For 14 crystals that contain oxygen, the band gap and volume per atom were calculated with PBE using the unnamed plane-wave code, and the results are given below.

```
crystal               band gap (eV)  volume per atom (Å³)
LuAl3O6 (R3)                   4.88                   9.8
VIr2RuO8 (Cmm2)                0.00                  10.6
Ti2GaCuO6 (P4/mmm)             0.00                  11.4
YTaO4 (P2/c)                   4.09                  12.6
HfSn3O8 (Immm)                 1.49                  12.7
BaSrRu2O6 (Imm2)               0.00                  12.8
HfO2 (P4_2/mnm)                3.90                  12.9
La2ScFeO6 (R-3)                0.54                  13.0
KLaZrTiO6 (P2/m)               2.12                  13.3
Cu2As2O7 (C2)                  0.00                  13.3
Ag2O (antifluorite)            0.00                  16.1
Mn2Bi2Se2O3 (I4/mmm)           0.00                  17.4
TiO2 (P3_221)                  3.37                  20.1
Ca4P2O (I4/mmm)                1.28                  21.9
```

No clear relation between band gap and volume per atom was seen in this table.

PBE usually underestimates band gaps compared with measured ones. The calculations did not settle whether every crystal listed can be made. Some are known only on paper.